For 9 crystals that contain gallium, we calculated the band gaps with r2SCAN+D3(BJ), using the unnamed code. The results are collected in the table that follows. The crystal structures used here had been relaxed beforehand with a different method, r2SCAN. The mean atomic mass in the table is not a result of the calculations. It follows directly from the chemical formula.

```
crystal            band gap (eV)  mean atomic mass (u)
LuGaO3 (R3c)                 4.2                    59
Sr2GaSbO6 (I4/m)             2.2                    46
GaInTeS2 (Cc)                2.1                    75
Sc2GaIn2N5 (C2/m)            1.9                    46
Ba2GaOsO6 (Fm-3m)            0.8                    63
Sr2GaOsO6 (Fm-3m)            0.7                    53
Ga2In4As3P3 (Cm)             0.6                    76
ScGa3C3 (P-6m2)              0.0                    41
Ga5Sb2P3 (R3m)               0.0                    69
```

In this table, the mean atomic mass and the band gap show no clear relation to each other.